**Bulk modulus, density, transverse speed of sound and Young's modulus: results for crystals that contain lithium**

Calculations with SevenNet-l3i5 in SevenNet 0.13.0 gave bulk modulus, density, transverse speed of sound and Young's modulus for 19 crystals that contain lithium, as tabulated below.

| crystal | structure | bulk modulus (GPa) | density (g/cm³) | transverse speed of sound (km/s) | Young's modulus (GPa) |
|---|---|---|---|---|---|
| RbLiTa2O6 | P4/mmm | 191 | 7.05 | 3.786 | 257.6 |
| Li2TaNbO6 | P4/m | 143 | 5.42 | 4.123 | 227.7 |
| Li2Al3AuO6 | C2/m | 142 | 5.09 | 3.065 | 129.0 |
| NaLiAl2O4 | C2/m | 136 | 3.37 | 5.078 | 215.0 |
| Li2Al3AgO6 | C2/m | 134 | 4.35 | 2.817 | 95.4 |
| Li2SnTeO6 | R3 | 122 | 5.49 | 3.797 | 195.1 |
| LiTa2AgO6 | R3 | 106 | 8.00 | 2.628 | 141.2 |
| LiHf2BiO6 | R3 | 103 | 8.39 | 2.497 | 134.3 |
| LiAl4Cu3O8 | C2 | 89 | 3.84 | 3.056 | 94.8 |
| Li4Al3GaO8 | P1 | 89 | 2.99 | 4.194 | 131.8 |
| BaSrLiReO6 | F-43m | 89 | 6.41 | 2.577 | 110.2 |
| Li2Al3CuO6 | C2/m | 88 | 3.83 | 3.502 | 119.5 |
| Li3La2YO6 | C2/m | 87 | 3.88 | 2.476 | 65.5 |
| NaLi3B4O8 | P1 | 51 | 2.04 | 3.415 | 61.9 |
| LiSiBS4 | I-4 | 43 | 2.22 | 3.342 | 62.4 |
| Li2S | P6_3/mmc | 41 | 1.78 | 2.539 | 31.4 |
| Li4TiS3O | Cmc2_1 | 38 | 2.05 | 2.783 | 41.8 |
| LiIn3P2Te2 | P-4m2 | 32 | 4.63 | 1.986 | 46.0 |
| NaLi2Sb | Heusler | 29 | 3.29 | 1.741 | 26.8 |

Crystals with a higher transverse speed of sound mostly have a higher Young's modulus as well. An exception: NaLi3B4O8 has a transverse speed of sound of 3.415 km/s against 2.497 km/s for LiHf2BiO6, so the higher value, but a Young's modulus of 61.9 GPa against 134.3 GPa, which is lower.